8 crystals of space group R3m that contain bromine are listed below with their mean nearest-neighbour distance, band gap, lattice parameter c and formation energy. All values were calculated with PBE in SIESTA 5.4.2.

```
crystal,mean nearest-neighbour distance (Å),band gap (eV),c (Å),formation energy (eV/atom)
NiAgAsBr,2.545,0.0,22.368,-0.065
CoAgBr2,2.478,0.0,21.297,-0.074
Mn2PBr,2.439,0.0,21.201,-0.112
MnAgBr2,2.564,0.0,25.982,-0.278
NaAuBrCl,2.699,0.6,20.766,-0.860
NaCuBrCl,2.710,1.5,19.061,-0.998
NaAgBrCl,2.868,2.4,19.756,-1.146
NaLiBrCl,2.740,4.5,19.562,-1.939
```

- Down the group, in the series NaCuBrCl 1.5 eV, NaAgBrCl 2.4 eV, NaAuBrCl 0.6 eV, the band gap follows no single direction.
- A higher formation energy mostly goes with a smaller band gap in this table.
- The 4 crystals that contain chlorine have a mean band gap of 2.2 eV, the others one of 0.0 eV.